**Results for lead vacancies in crystals that contain sulfur: maximum gap near the Fermi level, defect formation energy and maximum shift of a host atom**

The maximum gap near the Fermi level, defect formation energy and maximum shift of a host atom of 8 lead vacancies in crystals that contain sulfur follow, all computed in VASP with PBE.

| crystal | crystal structure | defect | max. gap near the Fermi level (eV) | defect formation energy (eV) | max. shift of a host atom (Å) |
|---|---|---|---|---|---|
| CdPb5TeS5 | Cm | Pb vacancy (site 5 of 5), cell of 23 atoms | 0.82 | 1.8 | 0.8 |
| SnPb2SeS2 | P3m1 | Pb vacancy (next to 6 S), +1% biaxial strain in the (0001) plane, cell of 23 atoms | 0.35 | 1.2 | 0.4 |
| Pb3TeSeS | P3m1 | Pb vacancy (next to 3 S and 3 Se), cell of 23 atoms | 0.70 | 2.2 | 0.3 |
| SnPb4Se3S2 | R-3m | Pb vacancy (site 2 of 2), cell of 29 atoms | 0.46 | 1.8 | 0.3 |
| Sn2Pb3SeS4 | Cm | Pb vacancy (site 3 of 3), cell of 29 atoms | 0.38 | 1.6 | 0.3 |
| MgPb2SeS2 | Immm | Pb vacancy, cell of 29 atoms | 0.81 | 1.9 | 0.2 |
| TiPbSO2 | P4mm | Pb vacancy, cell of 29 atoms | 1.19 | 2.8 | 0.2 |
| PbS | I4/mmm | Pb vacancy, +2.25% biaxial strain in the (001) plane, cell of 31 atoms | 0.56 | 2.6 | 0.1 |

- Of all entries, the Pb vacancy in CdPb5TeS5 has the largest maximum shift of a host atom, 0.8 Å, and the Pb vacancy in PbS the smallest, 0.1 Å.
- As a rule, where the maximum shift of a host atom is larger, the defect formation energy is lower.
- Exceptions exist, among them the Pb vacancy in CdPb5TeS5 and the Pb vacancy in Sn2Pb3SeS4. The maximum shift of a host atom of the Pb vacancy in CdPb5TeS5 is larger (0.8 Å versus 0.3 Å), while its defect formation energy is higher (1.8 eV versus 1.6 eV).

The defect energies use the pure elements as the source and sink of atoms. The defects themselves are neutral.